### Comparison of change in volume per atom, distance to the site's neighbours and substitution energy across silicon-doped crystals that contain phosphorus

Below are the change in volume per atom, distance to the site's neighbours and substitution energy of 9 silicon-doped crystals that contain phosphorus. Every value was computed with PBE using VASP 6.6.1.

```
crystal     crystal structure                                                                defect  change in volume (%)  mean distance to neighbours (Å)  substitution energy (eV)
GaIn2As2P                P3m1                                            Si-doped, cell of 24 atoms                −1.760                           2.3996                      0.61
Ca3Hg3As2P                 P3                                            Si-doped, cell of 27 atoms                −0.445                           3.0567                      0.85
Ga4AsP3                  R-3m                                            Si-doped, cell of 32 atoms                −0.451                           2.3855                      0.92
BPO4                      I-4                                            Si-doped, cell of 30 atoms                 2.930                           1.6257                      1.18
GaIn3P4                   R3m                                            Si-doped, cell of 32 atoms                 0.080                           2.3723                      1.19
TaNb2AsP2                  Cm                                            Si-doped, cell of 36 atoms                 0.315                           2.5953                      1.41
Ca3Ag3BiP2                P-6                                            Si-doped, cell of 27 atoms                 0.625                           2.9297                      1.49
GaInP2                    R3m  Si-doped, +1.5% biaxial strain in the (0001) plane, cell of 28 atoms                 0.292                           2.4998                      1.56
AlGa2AsP2                P3m1                                            Si-doped, cell of 24 atoms                 0.970                           2.4203                      2.15
```

Si-doped AlGa2AsP2 has the highest substitution energy in the table, at 2.15 eV, while Si-doped GaIn2As2P has the lowest substitution energy, at 0.61 eV. A higher substitution energy tends to go with a larger change in volume per atom, although not in every case. This does not hold for Si-doped GaInP2 and Si-doped BPO4. The substitution energy of Si-doped GaInP2 is higher (1.56 eV against 1.18 eV), but its change in volume per atom of 0.292 % is smaller than the 2.930 % of Si-doped BPO4. Defect energies here are for neutral defects, with atoms exchanged with the pure elements.